Using UPET with PET-OMat-S+D3(BJ), we obtained the mean nearest-neighbour distance and surface energy of 10 films that contain magnesium, listed below.

```
crystal,crystal structure,film,mean nearest-neighbour distance (Å),surface energy (J/m²)
MgZnCd3Te5(11-20),R3m,6.8 Å,2.7311,0.4
MgSnAs2(110),I-42d,8.7 Å,2.5925,0.7
MgCd2Se3(100),I-4m2,8.6 Å,2.5776,0.5
Mg4TeSe3(010),Cm,8.6 Å,2.5526,0.5
MgCd4TeS4(100),I-4m2,8.6 Å,2.5060,0.5
Mg2Zn3SnSe3S3(10-10),P31m,6.0 Å,2.3968,0.5
MgZn2S3(11-20),R3m,3.8 Å,2.2839,0.6
MgO(001),rock salt,8.4 Å,2.1044,1.4
LiMgN(101),P4_2/mmc,8.6 Å,2.0742,1.2
MgZnO2(11-20),R3m,6.5 Å,1.9165,1.4
```

The surface energy and the mean nearest-neighbour distance broadly move in opposite directions: where the surface energy is higher, the mean nearest-neighbour distance is mostly smaller. MgSnAs2(110) and Mg2Zn3SnSe3S3(10-10) go against this trend: MgSnAs2(110) has the higher surface energy of the two (0.7 J/m² against 0.5 J/m²), yet its mean nearest-neighbour distance is larger (2.5925 Å against 2.3968 Å). The mean nearest-neighbour distance is largest for MgZnCd3Te5(11-20) (2.7311 Å) and smallest for MgZnO2(11-20) (1.9165 Å).